# The mean nearest-neighbour distance and surface energy of films with (11-20) faces

Here we summarize SevenNet-l3i5 calculations in SevenNet 0.13.0 of the mean nearest-neighbour distance and surface energy for 11 films with (11-20) faces.

| crystal | crystal structure | film | mean nearest-neighbour distance (Å) | surface energy (J/m²) |
|---|---|---|---|---|
| CoRu(11-20) | R-3m | 5.2 Å | 2.469 | 2.968 |
| Co3Ru4(11-20) | R-3m | 3.9 Å | 2.329 | 2.795 |
| RuMo(11-20) | WC type | 5.5 Å | 2.581 | 2.547 |
| TaNbC2(11-20) | R-3m | 6.2 Å | 2.147 | 2.465 |
| FePt(11-20) | R-3m | 5.4 Å | 2.533 | 2.047 |
| Cu(11-20) | hcp | 6.4 Å | 2.471 | 1.583 |
| CoNi2Si6(11-20) | P-3m1 | 7.6 Å | 2.318 | 1.289 |
| HfSe(11-20) | WC type | 3.5 Å | 2.743 | 1.110 |
| MgZnO2(11-20) | P3m1 | 6.6 Å | 1.930 | 1.095 |
| Ga2PN(11-20) | R3m | 3.5 Å | 1.968 | 0.265 |
| ZnTe(11-20) | wurtzite | 8.7 Å | 2.623 | 0.189 |

The mean nearest-neighbour distance and the surface energy do not show any clear connection across these crystals. In this table, CoRu(11-20) has the highest surface energy, at 2.968 J/m², and ZnTe(11-20) the lowest, at 0.189 J/m².